For 17 crystals of four elements, we calculated the density of states near the Fermi level, volume per atom and formation energy using PBEsol as implemented in VASP 6.6.1, and the results are collected here.

| crystal | structure | DOS within 0.2 eV of the Fermi level (states/eV per atom) | volume per atom (Å³) | formation energy (eV/atom) |
|---|---|---|---|---|
| VCrCN | P4/mmm | 0.868 | 8.41 | −0.54 |
| ScFeBC | P4mm | 0.605 | 10.59 | −0.24 |
| HfTiCN | I-4m2 | 0.296 | 10.81 | −1.47 |
| Zr3HfWC5 | R3m | 0.234 | 12.04 | −0.76 |
| HfTiRu2N2 | Pm | 0.539 | 12.12 | −0.71 |
| LiNi3Cu3Sn | Amm2 | 0.490 | 12.13 | −0.06 |
| Ni3Pd2RuSi3 | Amm2 | 0.463 | 12.16 | −0.63 |
| RuSnPb2O6 | I4/m | 0.453 | 12.85 | −1.23 |
| HfTiSiC | Pmn2_1 | 0.345 | 13.47 | −0.56 |
| LaFe2AsN | Cmcm | 0.598 | 13.98 | −0.83 |
| HfTaNbSi6 | P2 | 0.218 | 14.78 | −0.62 |
| Ta2WMoP4 | P3m1 | 0.407 | 14.83 | −0.80 |
| CuAgPdSn | Pmm2 | 0.326 | 15.97 | −0.18 |
| Ce2MnN2Cl2 | I4/mmm | 1.469 | 16.03 | −1.56 |
| Zr2V2SiGe | P4mm | 0.477 | 16.20 | −0.77 |
| In2AgAuPd2 | P3m1 | 0.387 | 17.05 | −0.32 |
| GaIn4Sb4As | R-3m | 0.583 | 25.62 | 0.00 |

Here the volume per atom and the formation energy appear largely unrelated. For the 5 crystals that contain nitrogen, the formation energy averages −1.02 eV/atom. The other crystals average −0.51 eV/atom.

In this set, the formation energy spans −1.56 eV/atom (Ce2MnN2Cl2) to 0.00 eV/atom (GaIn4Sb4As). For HfTiRu2N2 and LiNi3Cu3Sn, the volume per atom is almost the same (12.12 Å³ and 12.13 Å³), while the formation energy differs markedly (−0.71 eV/atom and −0.06 eV/atom).